Comparing density and elastic constant C12 across crystals of four elements

The following table covers 18 crystals of four elements. It shows their calculated density and elastic constant C12, obtained with PET-OMat-S in UPET. The mean atomic mass is not a calculated result. It follows directly from the formula of each crystal.

```
crystal,density (g/cm³),C12 (GPa),mean atomic mass (u)
GaInBiP (R3m),5.920,29.23,106.12
Co2NiSiGe (P-6m2),7.431,179.50,55.45
Zr4In2BO (P-3m1),6.820,56.29,77.67
Li2IrOsO6 (R-3),8.129,88.97,49.23
Ga2FeMoGe2 (P-4m2),7.511,96.66,72.75
Fe4Ni2PdPt (P4/mmm),10.612,128.29,80.28
CuAuPd2Sn2 (P-3m1),11.161,112.85,118.46
GaTlCo4Re2 (R-3m),13.343,154.06,110.28
Ga5Sb3AsP (R3m),5.061,31.20,81.98
FeCo3Ni3Ru (P-4m2),9.316,139.69,63.72
Ni3PdSiGe (P3m1),8.608,184.45,63.87
Mg2Cd4Te3S3 (P3m1),4.504,34.43,81.44
Ba3CaP2O (P4/mmm),3.615,15.78,75.72
Mn2InNi4Sb (R-3m),8.739,106.16,72.65
CsRbCa2Cl6 (P4/mmm),2.627,10.11,51.12
Li2TaCo3O8 (R-3m),5.992,92.20,35.69
Ti2TaNbRu4 (P4/mmm),10.472,160.78,96.73
CaCdGeSe3 (P-6),4.641,47.33,77.01
```

For the elastic constant C12, the two ends of the range are Ni3PdSiGe and CsRbCa2Cl6. Ni3PdSiGe sits at the top with 184.45 GPa, and CsRbCa2Cl6 sits at the bottom with 10.11 GPa. Sorting the rows by density reveals a pattern. Crystals whose density is higher tend to have an elastic constant C12 that is higher, though not in every case.

CuAuPd2Sn2 and Co2NiSiGe go against this tendency. CuAuPd2Sn2 has the higher density of the two (11.161 g/cm³ and 7.431 g/cm³), but its elastic constant C12 of 112.85 GPa is lower than that of Co2NiSiGe, which is 179.50 GPa. Likewise, compare Fe4Ni2PdPt with Ni3PdSiGe. The density is higher for Fe4Ni2PdPt, at 10.612 g/cm³ rather than 8.608 g/cm³. The elastic constant C12 does not follow this order. It is lower for Fe4Ni2PdPt, 128.29 GPa against 184.45 GPa.